# Crystals that contain bismuth: volume per atom and maximum atomic spin moment

We calculated the volume per atom and maximum atomic spin moment of 10 crystals that contain bismuth with PBE, using VASP, and list them in the table. Unlike the other columns, the mean atomic mass is not calculated but taken from the chemical formula.

```
crystal	mean atomic mass (u)	volume per atom (Å³)	max. spin moment of an atom (μB)
ScFeBi2O6 (Cm)	61	14.8	3.93
VSi2BiS2 (P4mm)	63	17.8	1.02
Na2Fe5Bi (Cmcm)	67	17.7	2.63
DyBi2IO4 (P4/mmm)	96	19.0	4.82
Ce2BiO2 (I4/mmm)	104	21.3	0.64
K6FeBi5 (Pmmn)	111	42.0	2.82
K6NiBi5 (Pmmn)	112	41.4	0.00
Rb2K4MnBi5 (Pmmn)	119	44.3	4.00
CoPd3Sn2Bi2 (Cmc2_1)	129	20.1	0.95
Ca3Ni4Bi8 (Pbam)	135	24.8	0.00
```

Crystals with a higher mean atomic mass tend to have a larger volume per atom as well. Not every pair fits, however. Compared with K6FeBi5, CoPd3Sn2Bi2 has the higher mean atomic mass, 129 u against 111 u, and still its volume per atom of 20.1 Å³ is smaller than the 42.0 Å³ of K6FeBi5.